For 11 crystals that contain indium I computed the shear modulus and density with r2SCAN in the unnamed plane-wave code. The table gives the results.

```
crystal            shear modulus (GPa)  density (g/cm³)
InSn (NiAs type)                    11            6.694
In2Au2SeS3 (C2)                     12            6.494
LaInCu2O4 (C2/m)                    27            5.805
LaScIn2O6 (P-6m2)                   21            5.756
AlIn3Sb3N (P3m1)                    14            5.472
LiIn2BiS2 (I-4m2)                   16            5.166
In2AsP (Pm)                         31            5.142
Li2ScInO4 (I-4m2)                   68            4.684
Ga3InP4 (P3m1)                      49            4.307
Al5InAs6 (Pmm2)                     42            4.082
AlGaInP3 (Imm2)                     46            3.817
```

In general, where the density is higher, the shear modulus tends to be lower. This does not hold for LaInCu2O4 and AlIn3Sb3N. With 5.805 g/cm³ against 5.472 g/cm³, LaInCu2O4 has the higher density, yet its shear modulus is higher: 27 GPa against 14 GPa. Averaged over the 3 crystals that contain phosphorus, the density is 4.422 g/cm³, against 5.519 g/cm³ for the rest. At the top of the range in density is InSn with 6.694 g/cm³, at the bottom AlGaInP3 with 3.817 g/cm³. Some of these crystals exist only on paper, and calculations like these do not tell whether all of them can be made.